## Calculated effective electron mass, volume per atom and band gap for crystals that contain lutetium

This report covers 12 crystals that contain lutetium. Their effective electron mass, volume per atom and band gap were obtained from PBE calculations carried out with VASP.

| crystal | structure | electron mass (mₑ) | volume per atom (Å³) | band gap (eV) |
|---|---|---|---|---|
| LuScIn2O6 | P-3m1 | 0.31 | 13.7 | 1.932 |
| LuGaO3 | R-3 | 0.33 | 11.8 | 3.678 |
| LuAlSi2O7 | C2/m | 0.45 | 11.1 | 4.618 |
| Lu2ScAlO6 | P4/mmm | 0.47 | 11.4 | 2.600 |
| LuScTa2Se8 | Cm | 0.51 | 27.6 | 0.674 |
| LuF3 | P-3m1 | 0.52 | 13.8 | 7.451 |
| LuSc2BiO6 | R32 | 0.56 | 13.0 | 1.758 |
| LuTlO2 | R-3m | 0.61 | 16.7 | 1.089 |
| LuScAl2O6 | P4/mmm | 0.70 | 9.8 | 1.806 |
| LuCrO3 | R-3c | 1.09 | 10.8 | 1.622 |
| LaLuO3 | C2/m | 1.32 | 14.8 | 3.887 |
| LuScTa2O8 | P2 | 1.83 | 12.3 | 4.102 |

We looked for a trend between the effective electron mass and the band gap here and found none worth stating. LuScTa2O8 has the largest effective electron mass in the table, at 1.83 mₑ, and LuScIn2O6 has the smallest effective electron mass, at 0.31 mₑ. For LuScTa2Se8 the effective electron mass is 0.51 mₑ, for LuF3 it is 0.52 mₑ, almost the same. Their band gap, on the other hand, is 0.674 eV and 7.451 eV.

As a rule, PBE overestimates volumes slightly, and the densities are therefore slightly underestimated.